# Elastic constant C12, density and elastic constant C11 of crystals of space group P-6m2

The elastic constant C12, density and elastic constant C11 of 13 crystals of space group P-6m2 were calculated with PET-OMat-S in UPET and are gathered in the table that follows.

| crystal | C12 (GPa) | density (g/cm³) | C11 (GPa) |
|---|---|---|---|
| Ta3WN4 | 192.38 | 15.0 | 629.27 |
| Co2NiIr | 142.64 | 12.7 | 372.59 |
| ZrTa2N3 | 155.37 | 12.0 | 392.31 |
| HfNbC2 | 162.04 | 9.9 | 405.36 |
| CoNiPd2Ge2 | 152.78 | 9.8 | 274.18 |
| TiAlW | 103.87 | 8.9 | 316.45 |
| TiNiPd2Ge2 | 202.50 | 8.7 | 145.35 |
| InNi2Cu | 99.34 | 7.9 | 175.11 |
| CrMoB4 | 134.41 | 6.2 | 583.91 |
| MgTiIn2N4 | 169.81 | 5.4 | 219.14 |
| Sc2AlSb3 | 43.10 | 5.2 | 76.77 |
| Al6CuRh | 134.18 | 4.4 | 130.35 |
| K3Na3Bi2 | 17.34 | 3.2 | 17.52 |

The density and the elastic constant C11 move largely in step, and a higher elastic constant C11 is found mostly among the crystals whose density is higher. Not every pair follows it, however. For CoNiPd2Ge2 the density is 9.8 g/cm³ and for CrMoB4 it is 6.2 g/cm³, so CoNiPd2Ge2 has the higher density, but its elastic constant C11 of 274.18 GPa is lower than the 583.91 GPa found for CrMoB4. At 15.0 g/cm³, the density of Ta3WN4 is the highest listed, whereas that of K3Na3Bi2, at 3.2 g/cm³, is the lowest.